The table below lists the distance to the site's neighbours and change in volume per atom of 11 point defects in crystals that contain ruthenium, all calculated with PET-OMat-S in UPET 0.3.1.

| crystal | crystal structure | defect | mean distance to neighbours (Å) | change in volume (%) |
|---|---|---|---|---|
| Co3RuSi4 | R3 | 12.5% Bi | 2.76 | 8.34 |
| Ga3Ru | P4_2/mnm | 8.33% Pb | 2.71 | 3.19 |
| RuO2 | rutile | 6.25% Cd | 2.19 | 1.92 |
| Co3Ru2Si5 | P4/mmm | Ir-doped, cell of 40 atoms | 2.67 | 1.29 |
| TaAlCoRu | P4mm | Au-doped, cell of 32 atoms | 2.90 | 0.96 |
| ZrRuP | P-62m | 11.1% As | 2.70 | 0.92 |
| Ba2LaRuO6 | P-1 | N-doped, cell of 40 atoms | 1.69 | 0.38 |
| Al2CoRu | I4/mmm | 12.5% Pt | 2.60 | 0.37 |
| TiAlRu2 | Heusler | V-doped, cell of 32 atoms | 2.60 | -0.52 |
| Ti4NiRu5 | P4/mmm | 10% Fe | 2.76 | -0.60 |
| Ru | fcc | Co-doped, cell of 27 atoms | 2.68 | -0.78 |

Co3RuSi4 with 12.5% Bi has the largest change in volume per atom in the table, at 8.34 %, and Co-doped Ru has the smallest change in volume per atom, at -0.78 %. In this table the distance to the site's neighbours and the change in volume per atom show no clear relation to each other. Ga3Ru with 8.33% Pb and Co-doped Ru have almost the same distance to the site's neighbours, 2.71 Å and 2.68 Å, but their change in volume per atom differs clearly, 3.19 % against -0.78 %.